# Calculated outward shift of the neighbours and gap between filled and empty levels for point defects in crystals that contain hafnium

For 9 point defects in crystals that contain hafnium, the table gives the outward shift of the neighbours and gap between filled and empty levels as calculated with PBEsol in VASP.

\begin{tabular}{lrrrr}
\hline
crystal & crystal structure & defect & mean outward shift of neighbours (Å) & gap between filled and empty levels (eV) \\
\hline
HfNb2O6 & P4\_2/mnm & Nb vacancy, cell of 35 atoms & 0.1 & 0.000 \\
HfSiC2 & P6\_3mc & Si-on-C antisite (next to 3 Hf and 1 Si), cell of 32 atoms & 0.3 & 0.000 \\
Hf3GeO8 & P-4m2 & Hf vacancy (site 1 of 2), cell of 23 atoms & -0.1 & 0.021 \\
Hf2SiSnO8 & Immm & Sn-on-Hf antisite, cell of 36 atoms & 0.0 & 2.167 \\
HfTiSi2O8 & P3 & Si vacancy (site 2 of 2), cell of 35 atoms & -0.4 & 2.276 \\
HfSnO4 & Cmmm & Hf-on-Sn antisite, cell of 24 atoms & 0.0 & 2.498 \\
ZrHf2TiO8 & Cmmm & Zr-on-Hf antisite, cell of 24 atoms & 0.0 & 2.598 \\
HfSi3O8 & C2 & Si vacancy (site 2 of 2), cell of 23 atoms & -0.1 & 3.342 \\
ZrHfGe2O8 & I-4 & Zr-on-Ge antisite (site 2 of 2), cell of 24 atoms & 0.2 & 4.099 \\
\hline
\end{tabular}

In this table, no clear link between the outward shift of the neighbours and the gap between filled and empty levels can be seen.